**Results for crystals of three elements: volume per atom, formation energy and density**

The table lists the volume per atom, formation energy and density of 12 crystals of three elements. All values come from calculations with r2SCAN in VASP 6.6.1.

| crystal | volume per atom (Å³) | formation energy (eV/atom) | density (g/cm³) |
|---|---|---|---|
| TiAl2W (I4/mmm) | 15.4 | −0.273 | 7.7 |
| Nb3V2N5 (Cm) | 10.0 | −1.335 | 7.5 |
| ZrTa5C6 (C2/m) | 11.4 | −0.794 | 13.0 |
| Cd2SeS (P6_3mc) | 27.1 | −0.767 | 5.1 |
| Y12SiO20 (I23) | 12.5 | −3.646 | 5.7 |
| LuYO3 (R32) | 14.1 | −3.870 | 7.3 |
| Zr3HfS8 (C222) | 23.9 | −1.711 | 4.1 |
| Ca2TeSe (R-3m) | 29.3 | −2.101 | 4.1 |
| Zr7HfS4 (Cm) | 20.3 | −1.234 | 6.5 |
| Zr3CN2 (P6_3/mmc) | 12.4 | −1.589 | 7.0 |
| CdNi3N (Pm-3m) | 11.2 | −0.119 | 9.0 |
| HfNbO4 (P-42_1m) | 12.2 | −3.273 | 7.6 |

A larger volume per atom generally goes along with a lower density in this table, although the trend is not strict. Compared with Zr3CN2, TiAl2W has a larger volume per atom (15.4 Å³ against 12.4 Å³) and still a density that is higher (7.7 g/cm³ against 7.0 g/cm³). Although TiAl2W has the larger volume per atom, it is the denser of the two, because its atoms are heavier on average: 71.42 u against 52.28 u for Zr3CN2.